**Crystals that contain niobium, computed formation energy and mean nearest-neighbour distance**

Calculated values of formation energy and mean nearest-neighbour distance for 14 crystals that contain niobium follow. Method: PET-MAD-S 1.6. Program: UPET. Mean atomic mass is taken from the formula, not from the calculations.

```
crystal            formation energy (eV/atom)  mean nearest-neighbour distance (Å)  mean atomic mass (u)
TaNb7 (I4/mmm)                           0.00                                2.864                   104
NbW6 (Fmmm)                             −0.02                                2.742                   171
TaNb2W (Heusler)                        −0.02                                2.833                   138
NbW7 (P2/m)                             −0.02                                2.743                   172
NbSi3C4 (R3m)                           −0.16                                1.914                    28
Ta2NbGe6 (C222)                         −0.24                                2.655                    99
NbBiSe4 (Cmmm)                          −0.43                                2.623                   103
Ta5NbC3 (Cm)                            −0.71                                2.191                   115
TiNbAlC (R3m)                           −0.71                                2.316                    45
YNbSi2 (Pmn2_1)                         −0.73                                2.577                    59
Nb4AlSiN2 (P-6m2)                       −0.81                                2.341                    57
Nb2N (P-31m)                            −1.05                                2.163                    67
TiNb4N5 (Immm)                          −1.33                                2.157                    49
Zr4HfTaNbN7 (Cm)                        −1.71                                2.238                    65
```

Of all entries, TaNb7 shows the largest mean nearest-neighbour distance (2.864 Å) and NbSi3C4 the smallest mean nearest-neighbour distance (1.914 Å). A higher formation energy mostly goes with a larger mean nearest-neighbour distance in this table. Compare NbSi3C4 and Nb4AlSiN2: formation energy −0.16 eV/atom against −0.81 eV/atom, mean nearest-neighbour distance 1.914 Å against 2.341 Å. Despite the higher formation energy, NbSi3C4 has the smaller mean nearest-neighbour distance.